**The electron affinity and band gap of films that contain fluorine**

For this part of the work we calculated the electron affinity and band gap of 11 films that contain fluorine, using PBEsol as implemented in VASP, and the results are collected in the table below.

| crystal | crystal structure | film | electron affinity (eV) | band gap (eV) |
|---|---|---|---|---|
| CaF2(111) | – | 9 Å, F at the surface | 1.30 | 6.75 |
| NaF(110) | rock salt | 9.8 Å | 1.28 | 4.96 |
| SrPbF4(11-20) | R-3m | 8.3 Å | 1.38 | 4.83 |
| BaZnF4(110) | Cmc2_1 | 12.1 Å | 1.60 | 4.49 |
| CaCdF4(11-20) | R-3m | 7.6 Å | 3.01 | 3.99 |
| ZnF2(001) | rutile | 4.7 Å | 3.93 | 3.84 |
| MgCdF4(100) | Cmmm | 10.4 Å | 4.95 | 3.18 |
| K3Ca3Se2C3O7F3(11-20) | – | 8 Å, Se at the surface | 2.21 | 2.87 |
| Cd2HgF6(100) | Immm | 3.8 Å | 5.35 | 2.45 |
| Cd3Br4F2(100) | I4/mmm | 11.9 Å | 5.12 | 1.78 |
| Cu5Cl3F2(110) | – | 9 Å, F at the surface | 4.14 | 0.68 |

There is a general tendency for the electron affinity to be smaller where the band gap is larger, even if not every crystal follows it. Against this trend, ZnF2(001) combines a larger band gap than K3Ca3Se2C3O7F3(11-20) (3.84 eV versus 2.87 eV) with an electron affinity that is larger (3.93 eV versus 2.21 eV). The electron affinity ranges from 1.28 eV for NaF(110) up to 5.35 eV for Cd2HgF6(100). The mean electron affinity of the 4 crystals that contain cadmium is 4.61 eV. The crystals that remain have a mean electron affinity of 2.26 eV.